This entry lists 10 crystals of space group C222 that contain oxygen together with their formation energy and lattice parameter a, which I obtained from SevenNet-0 calculations in SevenNet.

| crystal | formation energy (eV/atom) | a (Å) |
|---|---|---|
| Ti2SnO6 | -2.49 | 5.8342 |
| ZrSi2O6 | -2.93 | 5.2100 |
| ZrTi3O8 | -3.14 | 5.4671 |
| HfTi3O8 | -3.20 | 5.4531 |
| Si2GeO6 | -2.42 | 5.1643 |
| ZrTi2O6 | -3.06 | 5.8621 |
| Zr2HfTiO8 | -3.33 | 5.6260 |
| Sn2CO6 | -1.15 | 5.5964 |
| HfSi2O6 | -3.01 | 5.2056 |
| Zr2HfGeO8 | -2.93 | 5.5935 |

The lattice parameter a and the formation energy appear unrelated here. Averaged over the 3 crystals that contain silicon, the lattice parameter a is 5.1933 Å. For the rest it is 5.6332 Å.